Crystals that contain germanium, with calculated density, Fermi velocity and mean nearest-neighbour distance

The table below gives density, Fermi velocity and mean nearest-neighbour distance for 8 crystals that contain germanium, calculated with PBE using VASP.

| crystal | structure | density (g/cm³) | mean Fermi velocity (×10⁵ m/s) | mean nearest-neighbour distance (Å) |
|---|---|---|---|---|
| TiGe | R-3m | 6.08 | 3.6 | 2.7566 |
| NdGaGe | P-6m2 | 6.95 | 1.9 | 2.7349 |
| MoGe2 | I4/mmm | 8.67 | 3.9 | 2.6931 |
| TiWGe2 | Pmm2 | 9.82 | 5.6 | 2.6736 |
| ZrNbSiGe | R3m | 6.30 | 3.5 | 2.6178 |
| Ta2SiGe | Immm | 11.68 | 6.7 | 2.6014 |
| Mn3Ge | Cu3Au type | 8.13 | 1.9 | 2.5791 |
| ZnGeN2 | P-6m2 | 5.98 | 2.9 | 1.9979 |

In this table the mean nearest-neighbour distance and the Fermi velocity show no clear relation. Of the crystals listed, TiGe has the largest mean nearest-neighbour distance (2.7566 Å) and ZnGeN2 the smallest (1.9979 Å).